Each row is one of 11 crystals that contain platinum, with its elastic constant C44 and density of states near the Fermi level as calculated with PBE in VASP 6.6.1.

| crystal | structure | C44 (GPa) | DOS within 0.2 eV of the Fermi level (states/eV per atom) |
|---|---|---|---|
| Li2PtC2 | P-3m1 | 11.4 | 0.02 |
| MnPtSb | half-Heusler | 37.4 | 0.31 |
| PtBi2 | I4/mmm | 15.1 | 0.47 |
| AlAgPtIr | P4mm | 65.4 | 0.66 |
| PtRu3 | Cu3Au type | 226.9 | 1.05 |
| PtIrMo6 | Pm-3 | 60.3 | 1.27 |
| TiAl2Pt | Heusler | 76.5 | 0.68 |
| GaPt3 | Cu3Au type | 94.7 | 0.68 |
| Li2GaPt | F-43m | 61.1 | 0.34 |
| Li2PtSb | F-43m | 57.3 | 0.31 |
| PtW3 | Cu3Au type | 184.6 | 0.77 |

Of all the crystals here, PtIrMo6 gives the highest density of states near the Fermi level, 1.27 states/eV per atom, and Li2PtC2 the lowest density of states near the Fermi level, 0.02 states/eV per atom. Broadly, crystals with a higher elastic constant C44 also have a higher density of states near the Fermi level, though not every pair follows this. One exception is GaPt3 against PtIrMo6: GaPt3 has the higher elastic constant C44 (94.7 GPa against 60.3 GPa), yet its density of states near the Fermi level is lower, 0.68 states/eV per atom against 1.27 states/eV per atom. On average, the 3 crystals that contain lithium come to a density of states near the Fermi level of 0.22 states/eV per atom, while the remaining crystals average 0.74 states/eV per atom.